This section reports calculated longitudinal speed of sound, lattice parameter a, lattice parameter b and transverse speed of sound for 8 crystals of space group Fmm2. All values were obtained with PBE as implemented in VASP.

```
crystal       longitudinal speed of sound (km/s)  a (Å)   b (Å)  transverse speed of sound (km/s)
Be6BiAsP2                                  5.805  7.321   7.545                              3.44
Al3GaSb2As2                                4.877  8.455   8.465                              2.82
Mg2Zn2TeSe3                                4.146  8.435   8.474                              2.13
MgZnCd2Se2S2                               4.225  8.294   8.362                              2.08
Zn3CdTe2Se2                                3.726  8.588   8.622                              1.98
ZnCd3Te2Se2                                3.416  8.889   8.949                              1.72
Na3SbSe2S2                                 2.920  9.931  10.867                              1.53
Ca2Cd2SbAsI2                               2.372  9.630  10.368                              1.01
```

As a rule, the crystals whose longitudinal speed of sound is higher are also those whose transverse speed of sound is higher. The tendency is not without exceptions. The tendency does not hold for MgZnCd2Se2S2 and Mg2Zn2TeSe3: with 4.225 km/s the longitudinal speed of sound of MgZnCd2Se2S2 is higher than the 4.146 km/s of Mg2Zn2TeSe3, while the transverse speed of sound of MgZnCd2Se2S2, 2.08 km/s, is lower than that of Mg2Zn2TeSe3, 2.13 km/s.